The table lists the calculated gap between filled and empty levels and maximum atomic spin moment of 6 point defects in crystals that contain lithium. All values were obtained with r2SCAN+D4 in the unnamed code.

| crystal | crystal structure | defect | gap between filled and empty levels (eV) | max. spin moment of an atom (μB) |
|---|---|---|---|---|
| LiC2O2 | C2/m | P-doped, cell of 50 atoms | 1.160 | 0.138 |
| LiO | P6_3/mmc | Be-doped, cell of 32 atoms | 1.104 | 0.406 |
| Li4HN | I4_1/a | Si-doped, cell of 60 atoms | 0.757 | 0.232 |
| Li2O | antifluorite | Cd-doped, cell of 48 atoms | 0.601 | 0.126 |
| NaLiAsPN4 | I-4 | Li vacancy, cell of 31 atoms | 0.000 | 0.100 |
| LiHO | P4/nmm | Li vacancy, cell of 47 atoms | 0.000 | 0.072 |

Be-doped LiO shows the largest maximum atomic spin moment in the table, 0.406 μB. The smallest maximum atomic spin moment, 0.072 μB, belongs to the Li vacancy in LiHO. As a tendency, the crystals with the larger gaps between filled and empty levels also have the larger maximum atomic spin moments. The tendency does not hold for P-doped LiC2O2 compared with Be-doped LiO. Although the gap between filled and empty levels of P-doped LiC2O2 is larger, at 1.160 eV against 1.104 eV, its maximum atomic spin moment of 0.138 μB is smaller than the 0.406 μB of Be-doped LiO.